**Calculated density, elastic constant C33 and elastic constant C11 for crystals of space group P-3m1**

The table below lists the density, elastic constant C33 and elastic constant C11 of 9 crystals of space group P-3m1, all calculated with PET-OMAD-S in UPET 0.3.1.

| crystal | density (g/cm³) | C33 (GPa) | C11 (GPa) |
|---|---|---|---|
| Ba2ZrTiSe6 | 5.65 | 82.8 | 76.00 |
| Li13Ge5 | 2.86 | 108.3 | 81.90 |
| MgCu2N2 | 5.86 | 160.7 | 216.81 |
| MgHg2N2 | 10.85 | 183.9 | 156.36 |
| Al2CuAu | 7.91 | 200.3 | 104.62 |
| Cs2PdC2 | 4.66 | 217.4 | 31.58 |
| Al2CuPt | 8.14 | 238.5 | 96.21 |
| Na2PdC2 | 3.25 | 365.4 | 48.20 |
| HfMo3N4 | 10.61 | 657.9 | 482.21 |

In most cases, a higher elastic constant C11 goes together with a higher density. One deviation concerns Li13Ge5 and Cs2PdC2, where the elastic constant C11 is higher for Li13Ge5 (81.90 GPa, compared with 31.58 GPa for Cs2PdC2) but the density of Li13Ge5 (2.86 g/cm³) is lower than that of Cs2PdC2 (4.66 g/cm³). With 10.85 g/cm³, MgHg2N2 shows the highest density in the table, while the lowest density, 2.86 g/cm³, belongs to Li13Ge5.